The table below lists the density and volume per atom of 13 crystals that contain selenium, calculated with PBE in VASP 6.6.1. The mean atomic mass in the table is not a calculated result but follows directly from the chemical formula.

```
crystal       structure  density (g/cm³)  mean atomic mass (u)  volume per atom (Å³)
Mg2Se             F-43m             2.75                 42.53                  25.6
TiSe             P6/mmm             3.38                 63.42                  31.2
LiSe4            P4/mmm             4.13                 64.56                  25.9
Ga2SeS2           P-3m1             4.30                 56.51                  21.8
PdSn2Se5         P4/mmm             4.34                 92.34                  35.3
AlSbSe3        P6_3/mmc             4.66                 77.13                  27.5
Zn3CdSe4          P-43m             5.17                 78.05                  25.1
ZnInCdAgSe4          P1             5.34                 89.55                  27.8
Zn3Se2             R-3m             6.04                 70.82                  19.5
CdHg3Se4          P-4m2             6.98                128.76                  30.6
ScWSe2O2           Cmmm             7.16                 69.79                  16.2
Sb3Se        Cu3Au type             7.18                111.06                  25.7
PtSe2          fluorite             9.43                117.67                  20.7
```

PtSe2 tops the table for density with 9.43 g/cm³, while Mg2Se comes last with 2.75 g/cm³. Crystals with a higher density generally have a higher mean atomic mass as well, although the trend is not without exceptions. Compare ScWSe2O2 with PdSn2Se5: the former has the higher density, at 7.16 g/cm³ against 4.34 g/cm³, but its mean atomic mass of 69.79 u is lower than the 92.34 u of PdSn2Se5. Since the atoms of PdSn2Se5 take up more room (35.3 Å³ per atom against 16.2 Å³ for ScWSe2O2), PdSn2Se5 ends up less dense than ScWSe2O2, even with heavier atoms. For Ga2SeS2, the density is 4.30 g/cm³ and the mean atomic mass 56.51 u. For PdSn2Se5, the figures are 4.34 g/cm³ and 92.34 u, so a similar density comes with a clearly different mean atomic mass.